**Lattice parameter a and lattice parameter b in crystals of space group Pmc2_1 that contain arsenic**

Listed here are 15 crystals of space group Pmc2_1 that contain arsenic with their lattice parameter a and lattice parameter b, as calculated with PET-OMat-S in UPET.

| crystal | a (Å) | b (Å) |
|---|---|---|
| AlNi2As | 3.5884 | 5.6779 |
| AlGaAsN | 3.5722 | 6.2732 |
| Ga2SbAs | 4.2265 | 7.3109 |
| GaInSbAs | 4.3570 | 7.5931 |
| GaInAsP | 4.1289 | 7.1593 |
| GaAlAs2 | 4.0556 | 7.0130 |
| Ga2AsN | 3.6283 | 6.3346 |
| ZrAsP | 3.6339 | 8.9436 |
| In2AsN | 3.9435 | 6.9137 |
| Mo2AsP | 3.2898 | 6.3751 |
| Al2SbAs | 4.2207 | 7.3124 |
| GaNi2As | 3.5748 | 5.8006 |
| GaInAs2 | 4.2026 | 7.3136 |
| AlInAs2 | 4.1964 | 7.2831 |
| Ru2AsP | 3.2439 | 6.4262 |

Where one crystal has a larger lattice parameter a than another, its lattice parameter b is usually larger too. AlNi2As has a larger lattice parameter a than Ru2AsP (3.5884 Å against 3.2439 Å), yet its lattice parameter b is smaller: 5.6779 Å against 6.4262 Å.

Another case that does not fit is Ga2SbAs compared with ZrAsP. With 4.2265 Å against 3.6339 Å, Ga2SbAs has the larger lattice parameter a, and still its lattice parameter b of 7.3109 Å is smaller than the 8.9436 Å I obtain for ZrAsP. Ga2AsN and ZrAsP have nearly the same lattice parameter a, 3.6283 Å and 3.6339 Å, but clearly different lattice parameters b: 6.3346 Å and 8.9436 Å. Among the crystals that contain antimony, 3 in all, the lattice parameter a averages 4.2681 Å. The remaining crystals average 3.7549 Å. The lattice parameter a ranges from 3.2439 Å for Ru2AsP to 4.3570 Å for GaInSbAs.